For 8 tungsten-doped crystals, substitution energy and distance to the site's neighbours were calculated with PET-OMAD-S, using UPET 0.3.1. The table gives the results.

```
crystal    crystal structure                     defect  substitution energy (eV)  mean distance to neighbours (Å)
ZrHf2TiN4               P2/m  W-doped, cell of 32 atoms                     3.679                           2.2369
Hf2TiCN2                I4mm  W-doped, cell of 30 atoms                     3.304                           2.2418
Zr3O                  P6_322  W-doped, cell of 24 atoms                     2.095                           2.1475
VB2                   P6/mmm  W-doped, cell of 24 atoms                     1.903                           2.3182
ScTaC2                  R-3m  W-doped, cell of 28 atoms                     1.101                           2.1818
TaNbSi4                   P2  W-doped, cell of 36 atoms                     0.855                           2.6729
HfTiSi4                 F222  W-doped, cell of 36 atoms                     0.294                           2.6686
NbCr2            cubic Laves  W-doped, cell of 24 atoms                     0.173                           2.8539
```

3.679 eV for W-doped ZrHf2TiN4 is the highest substitution energy listed. The lowest is 0.173 eV, for W-doped NbCr2. Sorting by distance to the site's neighbours brings out an inverse trend. A larger distance to the site's neighbours generally means a lower substitution energy. The tendency does not always hold. For W-doped ZrHf2TiN4, the distance to the site's neighbours is larger than for W-doped Zr3O (2.2369 Å against 2.1475 Å), and still its substitution energy is higher (3.679 eV against 2.095 eV). Split the table into the 3 crystals that contain titanium and the rest. The mean substitution energy is 2.426 eV in the first group and 1.225 eV in the second. Each defect is neutral, and its energy counts atoms exchanged with the pure elements.